Band gaps for crystals that contain silicon

Calculated band gaps for 15 crystals that contain silicon are given in the table. The calculations used RPBE as implemented in SIESTA. These values refer to structures relaxed beforehand with LDA. The mean atomic mass requires no calculation beyond the formula itself.

| crystal | structure | band gap (eV) | mean atomic mass (u) |
|---|---|---|---|
| Ni2SiGe | P2_1 | 0.0 | 55 |
| Ti3Ir3Si2Ge | P-62m | 0.0 | 94 |
| TaSiC2 | Pm | 0.0 | 58 |
| Ti3Co3Si2Ge | P-62m | 0.0 | 50 |
| Si7PbC8 | P3m1 | 0.0 | 31 |
| NiIr2Si6 | Immm | 0.0 | 68 |
| TiSi5N8 | I-4 | 2.8 | 21 |
| ZrSi5N8 | I-4 | 3.4 | 25 |
| HfSi5N8 | I-4 | 3.5 | 31 |
| SiGe3N4O2 | P1 | 3.7 | 33 |
| Si5GeN8 | Pm | 4.2 | 23 |
| TiSi2O6 | C222 | 4.3 | 22 |
| Si2GeO6 | C222 | 4.7 | 25 |
| HfSi2O6 | C222 | 5.4 | 37 |
| Si2N2O | Cmc2_1 | 5.5 | 20 |

Going down the group in the series TiSi5N8 2.8 eV, ZrSi5N8 3.4 eV, HfSi5N8 3.5 eV, the band gap increases at every step. Crystals with a higher mean atomic mass tend to have a smaller band gap, although the trend is not strict. This does not hold for HfSi2O6 and TiSi5N8. Although the mean atomic mass of HfSi2O6 is higher (37 u compared with 21 u), its band gap is larger (5.4 eV compared with 2.8 eV). For the 5 crystals that contain oxygen, the band gap averages 4.7 eV. The remaining crystals average 1.4 eV.